We calculate the minimum direct gap and effective hole mass of 7 crystals that contain germanium with r2SCAN+rVV10 in VASP, and the table below gives the results. All structures have already been relaxed with PBEsol, and we use them as they are.

| crystal | minimum direct gap (eV) | hole mass (mₑ) |
|---|---|---|
| Mg2SiGeN4 (P2_1) | 4.17 | 1.60 |
| ZnGeO2 (Pmc2_1) | 2.42 | 1.01 |
| Zn2GeO3 (Cm) | 1.98 | 1.67 |
| ZnGeP2 (I-42d) | 1.56 | 0.21 |
| Ag2GeS3 (Cc) | 0.67 | 0.38 |
| SiGe9 (I-4m2) | 0.58 | 0.08 |
| Au2GeS3 (Cc) | 0.37 | 0.35 |

The minimum direct gap ranges from 0.37 eV for Au2GeS3 to 4.17 eV for Mg2SiGeN4. We see effective hole mass and minimum direct gap move together in most rows: a crystal with a larger effective hole mass usually has a larger minimum direct gap. The tendency does not hold for Zn2GeO3 and Mg2SiGeN4. Although Zn2GeO3 has the larger effective hole mass of the two, 1.67 mₑ against 1.60 mₑ, its minimum direct gap of 1.98 eV is smaller than the 4.17 eV of Mg2SiGeN4.